Below are the minimum direct gaps of 9 crystals of two elements. They were calculated, not measured. The method was r2SCAN+D3(BJ), and the program was GPAW 26.7.0. Each crystal structure was first relaxed with PBE+D3(BJ). The present values were calculated afterwards. The column of mean atomic mass was not calculated. It is derived from each formula.

```
crystal  structure  minimum direct gap (eV)  mean atomic mass (u)
GeO2          I4/m                    3.307                    35
GaTe      P6_3/mmc                    1.005                    99
ZnCl2        I-42d                    4.582                    45
InTe      P6_3/mmc                    0.717                   121
SiS2         I-42d                    3.341                    31
SnO         Pmn2_1                    2.183                    67
SiSe2         Ibam                    2.095                    62
ZnO      rock salt                    2.812                    41
As2S3          P-1                    2.041                    49
```

Where the mean atomic mass is higher, the minimum direct gap is mostly smaller. An exception appears with ZnCl2 and GeO2. With 45 u, ZnCl2 has the higher mean atomic mass, while GeO2 has 35 u. The minimum direct gap of ZnCl2, 4.582 eV, is larger than the 3.307 eV of GeO2.